**Crystals that contain aluminium: density and volume per atom**

The density and volume per atom of 16 crystals that contain aluminium were calculated with VASP at the r2SCAN level and are collected in the table. Some of these crystals exist only on paper, and calculations of this sort do not show which of them can be made.

| crystal | structure | density (g/cm³) | volume per atom (Å³) |
|---|---|---|---|
| TiNbAl3IrRu4 | Amm2 | 9.60 | 14.156 |
| AlIn3 | I4/mmm | 6.42 | 24.019 |
| LaAlGe | I4_1md | 5.62 | 23.510 |
| Al6CuPt | P-6m2 | 5.61 | 15.549 |
| AlIn | P4/mmm | 5.53 | 21.287 |
| AlIn7Sb2As6 | Pm | 5.39 | 29.361 |
| Al2Ga5Sb4As3 | R3m | 5.02 | 26.314 |
| AlGa2As3 | Imm2 | 4.75 | 22.798 |
| AlCuSe2 | R-3m | 4.70 | 21.939 |
| Nb3Al8 | C2/m | 4.69 | 15.924 |
| Al4SbAs2P | Cmmm | 4.51 | 18.902 |
| AlGaIn2SbP3 | Pmm2 | 4.50 | 24.936 |
| Sc3AlN4 | Pm-3m | 4.19 | 10.803 |
| AlGaS3 | R3c | 3.63 | 17.658 |
| Ca4AlBi | P4mm | 3.31 | 33.166 |
| Mg10Al3In | Cm | 2.42 | 21.474 |

Knowing the density of a crystal here says little about its volume per atom. The density follows from the mean atomic mass over the volume per atom, times 1.6605 to convert from u per Å³ to g/cm³. The highest density belongs to TiNbAl3IrRu4 (9.60 g/cm³), the lowest density to Mg10Al3In (2.42 g/cm³).